Computed Drude plasma energy, formation energy and volume per atom, crystals of space group I4_1/amd

This data set lists the Drude plasma energy, formation energy and volume per atom of 6 crystals of space group I4_1/amd. All values were calculated with PBEsol in Quantum ESPRESSO 7.5.

```
crystal,Drude plasma energy (eV),formation energy (eV/atom),volume per atom (Å³)
Sc2O,2.970,-2.103,15.10
Sc2N,2.808,-1.379,15.51
NbB2,8.173,-0.777,9.07
TaB2,8.800,-0.702,9.02
Sc2C,1.977,-0.457,16.78
MoB2,7.175,-0.352,8.57
```

- The values of Drude plasma energy span from 1.977 eV (Sc2C) up to 8.800 eV (TaB2).
- Sorting the table by Drude plasma energy shows that the volume per atom is mostly smaller where the Drude plasma energy is higher, though not in every case.
- The trend does not hold for NbB2 and MoB2. Although NbB2 has the higher Drude plasma energy of the two (8.173 eV versus 7.175 eV), its volume per atom of 9.07 Å³ is larger than that of MoB2 (8.57 Å³).
- The mean Drude plasma energy is 8.049 eV for the 3 crystals that contain boron and 2.585 eV for those that do not.